We calculate the effective electron mass and band gap of 7 crystals that contain oxygen with WC in GPAW and collect the values in the table below. All structures were relaxed with PBE before these calculations. The formula alone fixes the mean atomic mass, so it is not a calculated result.

```
crystal    structure  electron mass (mₑ)  mean atomic mass (u)  band gap (eV)
SO2         P4_32_12               7.653                  21.4          2.931
ZrSiO4         F-43m               0.676                  30.6          5.097
Li2NbAsO6         R3               1.063                  27.8          2.769
LaAl2BiO6      I-42m               0.300                  49.8          2.446
CsLiTa2O6       Amm2               0.601                  59.8          2.682
In2SiGeO7         Cm               0.272                  40.2          2.101
Cs3NbO8        I-42m               1.891                  51.6          2.803
```

The band gap ranges from 2.101 eV for In2SiGeO7 to 5.097 eV for ZrSiO4. The table shows a tendency for the band gap to increase with the effective electron mass. Cs3NbO8 breaks the pattern relative to ZrSiO4. Its effective electron mass is larger (1.891 mₑ against 0.676 mₑ), and still its band gap is smaller (2.803 eV against 5.097 eV).

The band gaps here come from WC, which usually gives smaller values than experiment.